The work function and density of states near the Fermi level given here for 18 films with (111) faces were obtained by calculation, with PBE as the method and CP2K as the code. These calculations start from structures relaxed in a preceding step with PBEsol.

\begin{tabular}{lrrrr}
\hline
crystal & crystal structure & film & work function (eV) & DOS within 0.2 eV of the Fermi level (states/eV per atom) \\
\hline
CuAu3(111) & Cu3Au type & 9.2 Å & 5.1 & 0.2 \\
NiSi2(111) & fluorite & 9.3 Å & 4.5 & 0.3 \\
LiZn(111) & – & 14 Å, Zn at the surface & 4.1 & 0.4 \\
GaIn3Pt2(111) & – & 15 Å, Ga at the surface & 4.3 & 0.4 \\
CoSi2(111) & – & 12 Å, Si at the surface & 5.0 & 0.5 \\
ScAl3(111) & Cu3Au type & 7.1 Å & 4.5 & 0.6 \\
La2MnGa6(111) & – & 10 Å, Ga at the surface & 3.8 & 0.6 \\
ScPd3(111) & Cu3Au type & 6.8 Å & 4.4 & 0.7 \\
Nb5Zn6Cd9(111) & – & 12 Å, Zn at the surface & 3.8 & 0.8 \\
Mg3Sc(111) & – & 8 Å, Mg at the surface & 3.8 & 0.9 \\
HfIr3(111) & Cu3Au type & 6.8 Å & 5.0 & 1.1 \\
NiW3(111) & Cu3Au type & 4.5 Å & 4.7 & 1.1 \\
Ru(111) & fcc & 10.9 Å & 5.0 & 1.2 \\
La3Mg(111) & – & 12 Å, La at the surface & 3.1 & 1.3 \\
NbCo3(111) & Cu3Au type & 8.3 Å & 4.6 & 1.5 \\
MgZr3(111) & Cu3Au type & 7.7 Å & 4.2 & 1.6 \\
AuPd3(111) & Cu3Au type & 4.5 Å & 5.3 & 1.6 \\
TaCo3(111) & Cu3Au type & 4.1 Å & 4.7 & 1.9 \\
\hline
\end{tabular}

The values for work function and density of states near the Fermi level appear unrelated in this table. Of the crystals in the table, TaCo3(111) has the highest density of states near the Fermi level, at 1.9 states/eV per atom, and CuAu3(111) the lowest density of states near the Fermi level, at 0.2 states/eV per atom. For the 3 entries that contain cobalt, the density of states near the Fermi level averages 1.3 states/eV per atom, compared with 0.9 states/eV per atom for all other entries.